We report the effective electron mass, minimum direct gap and mean nearest-neighbour distance of 10 crystals that contain aluminium. Each value was calculated with revPBE, as implemented in SIESTA.

| crystal | structure | electron mass (mₑ) | minimum direct gap (eV) | mean nearest-neighbour distance (Å) |
|---|---|---|---|---|
| ZnAl2O4 | spinel | 0.33 | 3.9 | 1.950 |
| AlGaO3 | R32 | 0.29 | 3.6 | 1.928 |
| Al2Ga2SnO8 | C2/m | 0.31 | 2.3 | 1.910 |
| Al6GaP7 | R3m | 0.35 | 2.2 | 2.397 |
| AlGa5N6 | Cm | 0.18 | 2.0 | 1.959 |
| ScAlAg2O4 | P-3m1 | 0.45 | 2.0 | 2.074 |
| Al3Sb2As | Imm2 | 0.10 | 1.1 | 2.581 |
| ScAlBi2O6 | P4/mmm | 0.17 | 1.0 | 2.096 |
| YScAlN3 | I4mm | 0.24 | 0.6 | 2.080 |
| AlGa5As6 | Cm | 0.02 | 0.3 | 2.515 |

- Crystals with a larger mean nearest-neighbour distance tend to have a smaller minimum direct gap.
- The trend does not hold for ZnAl2O4 and Al2Ga2SnO8. Although the mean nearest-neighbour distance of ZnAl2O4 is larger (1.950 Å compared with 1.910 Å), its minimum direct gap is larger, at 3.9 eV against 2.3 eV.
- The 5 crystals that contain oxygen have a mean minimum direct gap of 2.6 eV, compared with 1.2 eV for the others.